## Crystals of four elements, calculated Young's modulus and elastic constant C33

For 9 crystals of four elements, Young's modulus and elastic constant C33 were calculated with PET-OMAD-S using UPET 0.3.1. The results are tabulated below.

| crystal | Young's modulus (GPa) | C33 (GPa) |
|---|---|---|
| MgIn2GeN4 (I-4) | 168.7 | 194 |
| Na2ZrMoO6 (R3) | 143.5 | 183 |
| Sc2CuAgS4 (I-42m) | 34.8 | 73 |
| SiGePbC (R3m) | 101.8 | 163 |
| VZn2InAs4 (I-4) | 44.9 | 79 |
| Ta4NbWC6 (P3m1) | 382.5 | 444 |
| Cs2InAuI6 (P4/mmm) | 29.3 | 43 |
| AlGa2In2P5 (I-4m2) | 94.5 | 107 |
| Cd8Te3Se4S (P3m1) | 38.5 | 78 |

The Young's modulus is highest for Ta4NbWC6, at 382.5 GPa, and lowest for Cs2InAuI6, at 29.3 GPa. Sorting by elastic constant C33 or by Young's modulus gives the same order, with no exception.